## Data brief: lattice parameter a, density and Fermi velocity of crystals of space group R-3m that contain silicon

The table lists lattice parameter a, density and Fermi velocity for 9 crystals of space group R-3m that contain silicon. All values were calculated with PBEsol in VASP.

```
crystal,a (Å),density (g/cm³),mean Fermi velocity (×10⁵ m/s)
W2SiC,2.9465,13.4,5.136
LaPt2Si,4.1853,11.7,6.199
TaWSi2,3.5826,10.9,4.659
RuSi,2.8124,8.3,6.306
MoSiN2,2.7681,7.2,5.691
LaCo2Si,3.9720,7.1,2.416
NbMoSi2,3.6238,6.4,3.950
TiMoSi2,3.4624,5.3,3.486
MgSiAs2,3.6297,4.5,6.480
```

There is no clear pattern between the density and the Fermi velocity in this data. MoSiN2 and LaCo2Si match closely in density (7.2 g/cm³, 7.1 g/cm³). They part clearly in Fermi velocity (5.691 ×10⁵ m/s, 2.416 ×10⁵ m/s).